# Mean nearest-neighbour distance, band gap and density for crystals of space group I4_1/amd

For 10 crystals of space group I4_1/amd, the table reports mean nearest-neighbour distance, band gap and density. All entries come from PBE calculations run in VASP.

| crystal | mean nearest-neighbour distance (Å) | band gap (eV) | density (g/cm³) |
|---|---|---|---|
| PdPt | 2.79 | 0.0 | 16.26 |
| NaBiO2 | 2.42 | 1.1 | 7.16 |
| HfSe2 | 2.65 | 0.2 | 6.90 |
| ScCu2 | 2.70 | 0.0 | 6.15 |
| Cu4O3 | 1.88 | 0.0 | 5.77 |
| EuSi2 | 2.58 | 0.0 | 5.61 |
| TbVO4 | 1.83 | 0.3 | 5.46 |
| LiGaO2 | 1.99 | 3.0 | 4.97 |
| CoNiSi4 | 2.32 | 0.0 | 4.90 |
| LiAlO2 | 1.91 | 5.7 | 3.40 |

- Across the table, density mostly increases along with mean nearest-neighbour distance, so a larger mean nearest-neighbour distance tends to mean a higher density.
- Consider CoNiSi4 and Cu4O3. Although the mean nearest-neighbour distance of CoNiSi4 is larger (2.32 Å against 1.88 Å), its density is lower: 4.90 g/cm³ against 5.77 g/cm³.
- ScCu2 is another exception: its mean nearest-neighbour distance is larger than that of NaBiO2 (2.70 Å vs. 2.42 Å), yet its density is lower (6.15 g/cm³ vs. 7.16 g/cm³).